Using SevenNet 0.13.0 with SevenNet-0, we computed the volume per atom and density for a set of 14 crystals of three elements, listed in the table that follows. Unlike the other columns, the mean atomic mass is taken straight from the formula.

| crystal | structure | volume per atom (Å³) | density (g/cm³) | mean atomic mass (u) |
|---|---|---|---|---|
| Al2CdS4 | spinel | 19.9 | 3.503 | 42.1 |
| Cu2ICl | P3m1 | 23.7 | 5.068 | 72.4 |
| Ga4SbAs3 | P-43m | 25.2 | 5.158 | 78.2 |
| Ga3In2Sb5 | R3m | 32.6 | 5.335 | 104.8 |
| SrZn2Sb2 | P-3m1 | 28.0 | 5.473 | 92.4 |
| CuAgS | Cmcm | 19.3 | 5.844 | 67.8 |
| In4AsP3 | R-3m | 21.7 | 5.995 | 78.4 |
| Ti5SnAs6 | C2/m | 18.3 | 6.102 | 67.3 |
| CaHfO3 | P6_3/mmc | 14.4 | 6.159 | 53.3 |
| Sr2HfO4 | I4/mmm | 15.5 | 6.373 | 59.7 |
| LaCrO3 | cubic perovskite | 12.1 | 6.561 | 47.8 |
| ZrCoAs | P-42m | 17.3 | 7.214 | 75.0 |
| Ta3AsP2 | Imm2 | 16.6 | 11.329 | 113.3 |
| PtRhRu2 | P3m1 | 14.5 | 14.287 | 125.0 |

Among these crystals, Ga3In2Sb5 has the largest volume per atom, at 32.6 Å³, while LaCrO3 has the smallest volume per atom, at 12.1 Å³. Sorting the table by volume per atom shows that the density mostly goes the other way, so a larger volume per atom tends to go with a lower density. An exception to this trend shows up with SrZn2Sb2 and Al2CdS4. Although SrZn2Sb2 has the larger volume per atom of the two (28.0 Å³ against 19.9 Å³), its density is higher, at 5.473 g/cm³ against 3.503 g/cm³. Although the atoms of SrZn2Sb2 take up more room than those of Al2CdS4, SrZn2Sb2 is denser. This comes down to mass: the mean atomic mass is 92.4 u for SrZn2Sb2 and 42.1 u for Al2CdS4. The same happens with ZrCoAs and CaHfO3. Although ZrCoAs has the larger volume per atom of the two (17.3 Å³ versus 14.4 Å³), its density is higher, with 7.214 g/cm³ for ZrCoAs against 6.159 g/cm³ for CaHfO3. ZrCoAs beats CaHfO3 in density because its atoms weigh more on average, 75.0 u compared with 53.3 u. That is enough to make up for its larger volume per atom.